**Crystals with the cubic Laves structure that contain zinc: lattice parameter a, formation energy and density**

I computed lattice parameter a, formation energy and density for 6 crystals with the cubic Laves structure that contain zinc with r2SCAN, using the unnamed plane-wave code. The results are in the table. The mean atomic mass column comes straight from the formula.

| crystal | a (Å) | formation energy (eV/atom) | density (g/cm³) | mean atomic mass (u) |
|---|---|---|---|---|
| YZn2 | 7.6699 | -0.389 | 6.467 | 73.22 |
| ZrZn2 | 7.3397 | -0.326 | 7.458 | 73.99 |
| HfZn2 | 7.2815 | -0.249 | 10.641 | 103.08 |
| TiZn2 | 7.0761 | -0.287 | 6.697 | 59.54 |
| NbZn2 | 7.0695 | -0.229 | 8.409 | 74.56 |
| TaZn2 | 7.0393 | -0.151 | 11.871 | 103.90 |

- YZn2 has the largest lattice parameter a in the table, 7.6699 Å. TaZn2 has the smallest, 7.0393 Å.
- A higher formation energy tends to go with a smaller lattice parameter a, though not in every case.
- Compare HfZn2 and TiZn2. The formation energy of HfZn2 is higher (-0.249 eV/atom against -0.287 eV/atom), but its lattice parameter a, 7.2815 Å, is larger than that of TiZn2, 7.0761 Å.
- TiZn2 7.0761 Å, ZrZn2 7.3397 Å, HfZn2 7.2815 Å: one element moves down the periodic table, and the lattice parameter a goes up and down.